Calculated minimum optical phonon frequency, formation energy and lattice thermal conductivity at 300 K of crystals that contain sulfur

For this screening we calculated the minimum optical phonon frequency, formation energy and lattice thermal conductivity at 300 K of 8 crystals that contain sulfur using PET-MAD-S 1.6 as implemented in UPET, and the results are collected in the table.

| crystal | structure | min. optical phonon at Γ (cm⁻¹) | formation energy (eV/atom) | lattice thermal conductivity at 300 K (W/(m K)) |
|---|---|---|---|---|
| ZnS | P6_3mc | 55.4 | −1.02 | 35.5 |
| ZnBeS2 | P3m1 | 112.3 | −1.09 | 29.2 |
| MgZn4S5 | I-4m2 | 64.7 | −1.15 | 19.5 |
| Mg3Zn3Se2S4 | P3m1 | 34.4 | −1.29 | 12.4 |
| ZnCdSeS | R3m | 49.2 | −0.86 | 10.3 |
| CuGeAsS | R3m | 63.5 | −0.27 | 10.0 |
| Zn3Cd2SeS4 | I-4m2 | 29.9 | −0.91 | 4.6 |
| Cd2HgSeS2 | I-4m2 | 28.6 | −0.60 | 1.2 |

Among these crystals, ZnS has the highest lattice thermal conductivity at 300 K, at 35.5 W/(m K), while Cd2HgSeS2 has the lowest lattice thermal conductivity at 300 K, at 1.2 W/(m K). Crystals with a higher lattice thermal conductivity at 300 K mostly have a higher minimum optical phonon frequency as well, though the trend is not strict. An exception to this trend shows up with ZnS and MgZn4S5. Although ZnS has the higher lattice thermal conductivity at 300 K of the two (35.5 W/(m K) against 19.5 W/(m K)), its minimum optical phonon frequency is lower, at 55.4 cm⁻¹ against 64.7 cm⁻¹. Of all the crystals, 4 contain selenium. Their mean lattice thermal conductivity at 300 K is 7.1 W/(m K), against 23.6 W/(m K) for the remaining ones.